This table lists the elastic constant C11, density and Poisson's ratio of 11 crystals that contain sodium. We calculate all values with PBEsol in GPAW.

```
crystal	C11 (GPa)	density (g/cm³)	Poisson's ratio
NaCrS2 (P-3m1)	133.25	3.301	0.26
NaInTe2 (R-3m)	64.00	5.533	0.27
NaPb (P4/mmm)	58.40	6.965	0.28
NaIn3 (Cu3Au type)	52.51	6.250	0.32
NaC (I4_1/acd)	51.23	1.660	0.29
Na2CdSiS4 (I-42m)	51.06	2.734	0.42
NaH (rock salt)	49.41	1.461	0.17
Cs2NaLaCl6 (Fm-3m)	41.36	3.280	0.29
KNaTe (P4/nmm)	33.47	3.083	0.27
CsNaGeCl6 (F-43m)	30.62	2.778	0.30
NaLi3 (Fm-3m)	12.75	0.745	0.36
```

The density and the elastic constant C11 tend to rise together: a higher density usually comes with a higher elastic constant C11. The tendency does not hold for Cs2NaLaCl6 and NaC. Although Cs2NaLaCl6 has a higher density (3.280 g/cm³, against 1.660 g/cm³ for NaC), its elastic constant C11 of 41.36 GPa is lower than the 51.23 GPa of NaC. The table's highest density belongs to NaPb (6.965 g/cm³), its lowest to NaLi3 (0.745 g/cm³). NaCrS2 and Cs2NaLaCl6 have nearly the same density (3.301 g/cm³ and 3.280 g/cm³) but clearly different elastic constants C11 (133.25 GPa and 41.36 GPa).